# Computed work function and density of states near the Fermi level in films that contain platinum

Below are 6 films that contain platinum. Their work function and density of states near the Fermi level come from LDA calculations run in Quantum ESPRESSO.

| crystal | crystal structure | film | work function (eV) | DOS within 0.2 eV of the Fermi level (states/eV per atom) |
|---|---|---|---|---|
| NiPt(10-10) | R-3m | 4.6 Å | 5.7 | 1.841 |
| ZnPt3(111) | Cu3Au type | 4.5 Å | 5.6 | 1.017 |
| Zn3Al8In4Pt3(100) | – | 9 Å, In at the surface | 4.5 | 0.484 |
| Zn3Al8Ga4Pt3(100) | – | 9 Å, Ga at the surface | 4.4 | 0.368 |
| Zn3Al8Tl4Pt3(100) | – | 9 Å, Tl at the surface | 4.3 | 0.460 |
| ZnAl4Pt(100) | – | 9 Å, Al at the surface | 4.3 | 0.407 |

The highest density of states near the Fermi level in the set belongs to NiPt(10-10) at 1.841 states/eV per atom, the lowest to Zn3Al8Ga4Pt3(100) at 0.368 states/eV per atom. Crystals with a higher density of states near the Fermi level mostly have a larger work function as well, though not in every case. One case against the tendency: Zn3Al8Tl4Pt3(100) has a density of states near the Fermi level of 0.460 states/eV per atom and Zn3Al8Ga4Pt3(100) one of 0.368 states/eV per atom, but the work function of Zn3Al8Tl4Pt3(100) (4.3 eV) is smaller than that of Zn3Al8Ga4Pt3(100) (4.4 eV).